The table lists the volume per atom, band gap and density of 10 crystals of three elements. The values were calculated with AM05 in SIESTA 5.4.2. The mean atomic mass is not a calculated result. It follows from the chemical formula.

| crystal | structure | volume per atom (Å³) | mean atomic mass (u) | band gap (eV) | density (g/cm³) |
|---|---|---|---|---|---|
| ZrTiO4 | I-4m2 | 12.85 | 33.85 | 2.236 | 4.38 |
| HfSF2 | P4/mmm | 20.48 | 62.14 | 1.445 | 5.04 |
| RbLaO2 | R-3m | 19.60 | 64.09 | 3.476 | 5.43 |
| MgCd4O5 | Cm | 15.54 | 55.39 | 0.213 | 5.92 |
| MgCdO2 | P4/mmm | 11.72 | 42.18 | 0.333 | 5.98 |
| SrNi2Ge2 | I4/mmm | 17.39 | 70.05 | 0.000 | 6.69 |
| Li3ZnAg4 | Im-3m | 14.83 | 64.71 | 0.000 | 7.24 |
| Bi2P2Te3 | C2/m | 27.92 | 123.24 | 0.000 | 7.33 |
| NbWO4 | Cmmm | 11.34 | 56.79 | 0.000 | 8.31 |
| In2Au3Sn | C2/m | 20.61 | 156.54 | 0.000 | 12.61 |

The volume per atom ranges from 11.34 Å³ for NbWO4 to 27.92 Å³ for Bi2P2Te3. The volume per atom and the mean atomic mass tend to rise together. A larger volume per atom usually goes with a higher mean atomic mass. Compare ZrTiO4 and NbWO4. The volume per atom is 12.85 Å³ for ZrTiO4 and 11.34 Å³ for NbWO4. The mean atomic mass is 33.85 u for ZrTiO4 and 56.79 u for NbWO4. So ZrTiO4 has the larger volume per atom but the lower mean atomic mass. HfSF2 and In2Au3Sn have nearly the same volume per atom, 20.48 Å³ and 20.61 Å³. Their mean atomic mass differs clearly, at 62.14 u and 156.54 u. The mean volume per atom is 14.21 Å³ for the 5 crystals that contain oxygen. It is 20.25 Å³ for the rest.